Here we collect calculated maximum gap near the Fermi level and maximum atomic spin moment for 16 point defects in crystals that contain oxygen. The calculations used HSE06 and were run in VASP. The crystal structures had been relaxed with r2SCAN before these calculations.

\begin{tabular}{lrrrr}
\hline
crystal & crystal structure & defect & max. gap near the Fermi level (eV) & max. spin moment of an atom (μB) \\
\hline
MoO2 & fluorite & P-doped, cell of 48 atoms & 2.0 & 1.82 \\
Ca3SnO & Pm-3m & P-doped, cell of 40 atoms & 0.2 & 0.01 \\
MgTiO3 & R-3 & 25\% Nb & 4.2 & 0.49 \\
LiNbO3 & R3c & Pb-doped, cell of 40 atoms & 3.3 & 0.20 \\
Sr3Ti2O7 & I4/mmm & Sc-doped, cell of 48 atoms & 3.0 & 0.14 \\
CaMoO4 & I4\_1/a & Na-doped, cell of 48 atoms & 4.5 & 0.10 \\
MgMnTeO6 & P312 & Te interstitial, cell of 28 atoms & 0.6 & 2.78 \\
TaInO4 & P2/c & 3.12\% P & 2.1 & 0.35 \\
ZnCdO2 & P3m1 & 4.17\% N & 0.4 & 0.49 \\
AlCuO2 & P6\_3/mmc & P-doped, cell of 32 atoms & 1.9 & 0.31 \\
In2Si2O7 & C2/m & Hg-doped, cell of 33 atoms & 3.1 & 0.19 \\
SnO2 & I-42d & Sn vacancy, cell of 23 atoms & 2.4 & 0.88 \\
ZnCr2O4 & I4\_1/amd & O vacancy, cell of 27 atoms & 2.8 & 3.02 \\
SrO & rock salt & As-doped, cell of 32 atoms & 2.9 & 0.36 \\
CO2 & P3\_121 & B-doped, cell of 54 atoms & 7.9 & 0.22 \\
CaLi2SiO4 & I-42m & Ca vacancy, cell of 31 atoms & 6.1 & 0.37 \\
\hline
\end{tabular}

B-doped CO2 has the largest maximum gap near the Fermi level in the table (7.9 eV), and P-doped Ca3SnO the smallest (0.2 eV). The maximum gap near the Fermi level and the maximum atomic spin moment do not appear to be related in any clear way for these crystals.